Below are 14 crystals that contain zirconium with their Debye temperature, maximum zone-centre phonon frequency without LO shift, density and bulk modulus. All values come from rigid-ion Morse calculations run in LAMMPS.

| crystal | elastic Debye temperature (K) | max. phonon at Γ, no LO shift (cm⁻¹) | density (g/cm³) | bulk modulus (GPa) |
|---|---|---|---|---|
| ZrSi2GeO8 (C2) | 255 | 1051 | 2.989 | 3 |
| Ba4ZrSnO8 (C2/m) | 372 | 886 | 6.298 | 106 |
| Ba3ZrSn2O9 (Cmmm) | 510 | 856 | 6.853 | 162 |
| Ba2ZrSnO6 (Fm-3m) | 516 | 875 | 6.697 | 166 |
| Ba4Zr3SnO12 (P4/mmm) | 538 | 829 | 6.444 | 174 |
| Ca2ZrSnO6 (Pmm2) | 556 | 968 | 4.698 | 150 |
| BaCaZr2O6 (Cmcm) | 566 | 919 | 5.416 | 166 |
| ZrGeO4 (P4/nbm) | 604 | 942 | 6.074 | 262 |
| Mg4ZrSiO8 (C2/m) | 615 | 878 | 3.677 | 145 |
| Ca2ZrTiO6 (P4mm) | 636 | 1016 | 4.105 | 154 |
| Zr3GeO8 (R-3m) | 693 | 768 | 6.226 | 293 |
| ZrO2 (fluorite) | 761 | 714 | 6.196 | 303 |
| ZrGe2O6 (P-31m) | 766 | 913 | 5.872 | 266 |
| ZrSi2GeO8 (P-1) | 821 | 998 | 4.992 | 284 |

The density and the maximum zone-centre phonon frequency without LO shift tend to move in opposite directions: where the density is higher, the maximum zone-centre phonon frequency without LO shift is usually lower. Compare Ba2ZrSnO6 and ZrO2: the density of Ba2ZrSnO6 is higher (6.697 g/cm³ against 6.196 g/cm³), while its maximum zone-centre phonon frequency without LO shift of 875 cm⁻¹ is higher than the 714 cm⁻¹ of ZrO2. ZrGeO4 and Mg4ZrSiO8 also go against the trend: ZrGeO4 has the higher density (6.074 g/cm³ against 3.677 g/cm³), yet its maximum zone-centre phonon frequency without LO shift is higher than that of Mg4ZrSiO8 (942 cm⁻¹ against 878 cm⁻¹).